Calculated minimum optical phonon frequency, elastic constant C13 and Grüneisen parameter of crystals of space group I4/mmm

The following table summarises the minimum optical phonon frequency, elastic constant C13 and Grüneisen parameter of 18 crystals of space group I4/mmm, each calculated with PBEsol as implemented in Quantum ESPRESSO.

| crystal | min. optical phonon at Γ (cm⁻¹) | C13 (GPa) | Grüneisen parameter at 300 K |
|---|---|---|---|
| Ni2Si | 219.9 | 173 | 1.55 |
| ZrPd2Si2 | 74.3 | 151 | 2.03 |
| HfAu2 | 100.2 | 138 | 2.30 |
| Ti2VC3 | 259.9 | 127 | 1.82 |
| Al2Ru | 252.5 | 116 | 1.72 |
| HfTi2C3 | 180.2 | 113 | 1.59 |
| TaSi2 | 270.0 | 108 | 1.60 |
| LaRh2Si2 | 125.1 | 96 | 1.58 |
| ScAg2 | 130.5 | 75 | 1.89 |
| TaAl3 | 162.4 | 59 | 1.56 |
| VAl3 | 221.2 | 49 | 1.54 |
| SrCd2Si2 | 39.9 | 49 | 1.77 |
| Sr2ZnN2 | 110.1 | 39 | 1.23 |
| BaAl4 | 77.5 | 35 | 1.41 |
| BaMg2Si2 | 112.2 | 35 | 1.39 |
| LaC2 | 289.2 | 25 | 1.44 |
| Rb2HgO2 | 59.5 | 21 | 1.47 |
| Ba2Hg | 58.2 | 10 | 0.96 |

The Grüneisen parameter is largest for HfAu2 (2.30) and smallest for Ba2Hg (0.96). Looking down the table, one sees that the elastic constant C13 mostly follows the Grüneisen parameter: crystals with a larger Grüneisen parameter usually have a higher elastic constant C13. A comparison of ScAg2 with Ni2Si runs against this tendency: ScAg2 has a larger Grüneisen parameter (1.89 against 1.55), and yet its elastic constant C13, 75 GPa, is lower than the 173 GPa of Ni2Si. Ni2Si and TaAl3 have nearly the same Grüneisen parameter (1.55 and 1.56), but their elastic constant C13 differs clearly: 173 GPa for Ni2Si and 59 GPa for TaAl3. For the 3 crystals that contain barium, the mean Grüneisen parameter comes to 1.25. The other crystals give a mean of 1.67.